**Distance to the site's neighbours and substitution energy of arsenic-doped crystals, as calculated**

For 18 arsenic-doped crystals we calculated the distance to the site's neighbours and substitution energy with PET-OMat-S in UPET, and the table collects the results.

```
crystal   crystal structure                                                               defect  mean distance to neighbours (Å)  substitution energy (eV)
LiTaO3                  R3c                                           As-doped, cell of 40 atoms                             1.90                      6.67
CaS                    R-3m  As-doped, +1.2% biaxial strain in the (111) plane, cell of 32 atoms                             2.89                      3.03
HfS2                      –                                    As-doped, sheet, cell of 36 atoms                             2.64                      2.63
PbSe              rock salt                                           As-doped, cell of 32 atoms                             3.02                      1.44
MoS2                      –                                    As-doped, sheet, cell of 36 atoms                             2.58                      1.38
Sb2O5                  C2/c                                           As-doped, cell of 28 atoms                             1.98                      1.27
FeSi                  P2_13                                           As-doped, cell of 32 atoms                             2.59                      1.15
RuS2                   Pa-3                                           As-doped, cell of 24 atoms                             2.39                      0.67
GeBi2Te4                  –                                    As-doped, sheet, cell of 28 atoms                             2.83                      0.50
Si3Ge                 P-6m2                                           As-doped, cell of 32 atoms                             2.48                      0.29
SiGe2Sn                P3m1                                           As-doped, cell of 36 atoms                             2.61                      0.26
Si3Ge7                  R3m                                           As-doped, cell of 30 atoms                             2.52                      0.24
Si3Ge5                 Pmm2                                           As-doped, cell of 32 atoms                             2.53                      0.22
Si3C                   P3m1                                           As-doped, cell of 32 atoms                             2.34                      0.16
Si                     Ia-3                                           As-doped, cell of 64 atoms                             2.46                      0.16
V6GaSi                 Pm-3                                           As-doped, cell of 32 atoms                             2.67                      0.09
Si2GeC                P-4m2                                           As-doped, cell of 32 atoms                             2.36                      0.03
TiSb2                I4/mcm                                           As-doped, cell of 24 atoms                             2.86                     -0.08
```

In this table there is no clear connection between the substitution energy and the distance to the site's neighbours. The substitution energy spans from -0.08 eV for As-doped TiSb2 up to 6.67 eV for As-doped LiTaO3.

All defects here are neutral. Their energies assume that atoms are exchanged with the pure elements.